Crystals that contain zinc: minimum direct gaps

I ran HSE06 calculations in VASP on 19 crystals that contain zinc to get their minimum direct gaps. The table gives the results. I used structures relaxed with r2SCAN as input for these calculations. I did not calculate the mean atomic mass. It comes from the chemical formula alone.

| crystal | mean atomic mass (u) | minimum direct gap (eV) |
|---|---|---|
| MgZnO2 (P4/mmm) | 30.4 | 4.682 |
| MgZnGe2O6 (C2/c) | 33.1 | 4.498 |
| MgZnS2 (I-42d) | 38.5 | 3.943 |
| ZnSnO3 (Pnma) | 46.4 | 3.063 |
| CdZnS2 (I-42d) | 60.5 | 2.620 |
| Mg3Zn3Te5S (P3m1) | 78.3 | 2.184 |
| Zn4Te3Se (I-42m) | 90.4 | 2.099 |
| Zn2SiGeP4 (I-4) | 44.4 | 2.094 |
| MgZn2PbTe4 (P-4m2) | 109.1 | 1.990 |
| ZnCdO2 (Cmmm) | 52.4 | 1.566 |
| ZnP2 (P2_1/c) | 42.4 | 1.514 |
| MgZn2Se2S (P3m1) | 57.5 | 1.506 |
| Zn4Te2SeS (P3m1) | 78.5 | 1.457 |
| MgZn2TeSe2 (P3m1) | 73.4 | 1.457 |
| ZnCd3Te3Se (R3m) | 108.0 | 1.232 |
| Zn5TeSeS3 (R3m) | 63.0 | 1.231 |
| ZnCuAgSnS4 (I-4) | 60.5 | 1.143 |
| ZnSn4Se5 (I4/mmm) | 93.5 | 0.921 |
| Zn3Hg3Te5Se (P3m1) | 126.2 | 0.524 |

The minimum direct gap ranges from 0.524 eV for Zn3Hg3Te5Se to 4.682 eV for MgZnO2. On the whole, the minimum direct gap is smaller where the mean atomic mass is higher. MgZn2PbTe4 does not fit this: its mean atomic mass is higher than that of ZnCuAgSnS4 (109.1 u against 60.5 u), yet its minimum direct gap is larger (1.990 eV against 1.143 eV). I get a mean minimum direct gap of 3.452 eV for the 4 crystals that contain oxygen and 1.728 eV for the remaining ones.